For 9 single layers, we compute the minimum direct gap, ionisation energy and electron affinity with PBE, using CP2K, and collect the results in the table below. The calculations use crystal structures that we relax beforehand with PBEsol.

```
crystal,minimum direct gap (eV),ionisation energy (eV),electron affinity (eV)
InCl3,4.00,8.2,4.20
AsCl3,3.21,7.3,4.34
Pt3SnS8,1.78,6.2,4.79
Bi4Se5S,1.29,6.0,5.10
Hf3SnSe7S,0.90,5.8,5.61
WMoS4,1.83,5.8,4.00
NbSeSI2,1.46,5.0,3.65
WTe2,1.22,4.6,3.35
Sn2TeSe,0.63,4.0,3.34
```

Most crystals follow one pattern here: the larger the minimum direct gap, the higher the ionisation energy. WMoS4 does not follow this trend. Its minimum direct gap is larger than that of Bi4Se5S (1.83 eV against 1.29 eV), but its ionisation energy is lower (5.8 eV against 6.0 eV). If we split the table, the 4 crystals that contain selenium reach a mean ionisation energy of 5.2 eV, and the rest reach 6.4 eV. Of all the crystals here, InCl3 shows the highest ionisation energy, at 8.2 eV, while Sn2TeSe shows the lowest ionisation energy, at 4.0 eV.